Films that contain nitrogen, calculated minimum direct gap, electron affinity and ionisation energy

The following minimum direct gap, electron affinity and ionisation energy values were obtained from VASP calculations with PBEsol. The set comprised 8 films that contain nitrogen.

```
crystal	crystal structure	film	minimum direct gap (eV)	electron affinity (eV)	ionisation energy (eV)
In2PN(100)	Pmn2_1	3.8 Å	1.697	3.932	5.471
Al5GaN6(10-10)	–	9 Å, Al at the surface	2.820	3.070	5.890
Y2AlInN4(11-20)	P3m1	5.4 Å	0.984	2.953	3.872
Sc4GaN5(110)	C2/m	5.9 Å	1.090	2.403	3.493
Al2InB3N6(11-20)	–	9 Å, In at the surface	0.920	3.400	4.246
AlGaIn2N4(11-20)	R3m	8.3 Å	0.634	4.572	5.195
Al3Ga2InN6(010)	Cm	9.6 Å	2.087	3.995	6.082
Si4PN3O2(110)	–	9 Å, P at the surface	1.953	3.907	5.817
```

The minimum direct gap was largest for Al5GaN6(10-10) (2.820 eV) and smallest for AlGaIn2N4(11-20) (0.634 eV). A higher ionisation energy mostly went together with a larger minimum direct gap. AlGaIn2N4(11-20) and Sc4GaN5(110) went against this trend. AlGaIn2N4(11-20) had the higher ionisation energy of the two (5.195 eV against 3.493 eV), yet its minimum direct gap was smaller: 0.634 eV against 1.090 eV. A mean minimum direct gap of 1.264 eV was found for the 5 crystals that contain indium, compared with 1.954 eV for the remainder.